Using GPAW 26.7.0 at the TASK level, I obtained the band gaps for 18 crystals that contain zinc, as tabulated below. Before these calculations, I relaxed the crystal structures with a different method, r2SCAN. The column of mean atomic masses reflects only the composition given by each formula, not the calculations.

```
crystal,structure,band gap (eV),mean atomic mass (u)
ZnCO3,R-3c,5.260,25.08
Mg3ZnSeS3,Pmm2,4.678,39.18
ZnSiO3,R-3c,4.419,28.29
MgZnO2,Pmmn,4.158,30.42
ZnBeSe2,P-4m2,4.022,58.08
Mg2Zn2SeS3,Pmm2,3.967,44.32
Zn4Se3S,P-43m,3.022,66.31
ZnSe,zinc blende,2.854,72.18
K4ZnAs2,R-3m,2.676,53.09
Zn4TeSe2S,Cm,2.485,72.39
LiZnP,half-Heusler,2.126,34.43
LiZnAs,half-Heusler,1.931,49.08
MgZn5Te5S,P3m1,1.890,85.11
Zn2SiGeAs4,I-4,1.378,66.40
ZnHgSe2,Pmn2_1,1.025,105.98
Zn5HgTe5S,P3m1,0.996,99.80
Zn5PbTe5S,P3m1,0.969,100.35
ZnGeAs2,Aem2,0.306,71.96
```

In terms of band gap, ZnCO3 (5.260 eV) and ZnGeAs2 (0.306 eV) mark the two ends of the set. Crystals with a larger band gap tend to have a lower mean atomic mass.

Compare ZnBeSe2 and LiZnP. The band gap of ZnBeSe2 is larger (4.022 eV against 2.126 eV), but its mean atomic mass is higher (58.08 u against 34.43 u), contrary to the tendency. Averaged over the 3 crystals that contain oxygen, the band gap is 4.612 eV. The remaining crystals average 2.288 eV.